## Mean nearest-neighbour distance, density of states near the Fermi level and formation energy for a set of crystals of space group R3m

The following table presents calculated values of the mean nearest-neighbour distance, density of states near the Fermi level and formation energy for 10 crystals of space group R3m. The calculations were performed in VASP with PBEsol.

| crystal | mean nearest-neighbour distance (Å) | DOS within 0.2 eV of the Fermi level (states/eV per atom) | formation energy (eV/atom) |
|---|---|---|---|
| AlB4P5 | 1.993 | 0.12 | −0.29 |
| TiRuCN | 2.014 | 0.68 | −0.49 |
| Si3Ge4C3 | 2.068 | 0.26 | 0.90 |
| WMoC | 2.109 | 0.48 | −0.09 |
| Ga4As2PN | 2.238 | 0.07 | −0.19 |
| Zr2Hf2CN2 | 2.252 | 0.41 | −1.40 |
| MgSiAsP | 2.349 | 0.38 | −0.10 |
| Li4ZnRh2Pb | 2.552 | 0.32 | −0.27 |
| InCuTe2 | 2.619 | 0.13 | −0.18 |
| SrAg4BiP | 2.764 | 0.19 | −0.23 |

No clear connection between the mean nearest-neighbour distance and the density of states near the Fermi level can be discerned in these data.